### Crystals of two elements and their net spin moment per atom and Fermi velocity

The table lists the net spin moment per atom and Fermi velocity of 8 crystals of two elements. All values were calculated with LDA in GPAW. The crystal structures were relaxed beforehand with PBE.

| crystal | net moment per atom (μB) | mean Fermi velocity (×10⁵ m/s) |
|---|---|---|
| NbNi3 (Cu3Au type) | 0.000 | 1.5 |
| TiCu (P4/mmm) | 0.215 | 2.1 |
| FeNi (CsCl type) | 1.707 | 2.3 |
| CoRh (P3m1) | 0.864 | 2.9 |
| CoGe (CsCl type) | 0.313 | 3.0 |
| FeCo3 (Cu3Au type) | 1.798 | 3.0 |
| CrTe (NiAs type) | 1.879 | 3.6 |
| MnPt3 (Cu3Au type) | 1.034 | 3.6 |

As a rule, a higher Fermi velocity goes with a larger net spin moment per atom in this table. An exception is CoGe. Its Fermi velocity of 3.0 ×10⁵ m/s is higher than the 2.3 ×10⁵ m/s of FeNi. Its net spin moment per atom of 0.313 μB is smaller than the 1.707 μB of FeNi. The largest net spin moment per atom in the table belongs to CrTe, at 1.879 μB. The smallest belongs to NbNi3, at 0.000 μB.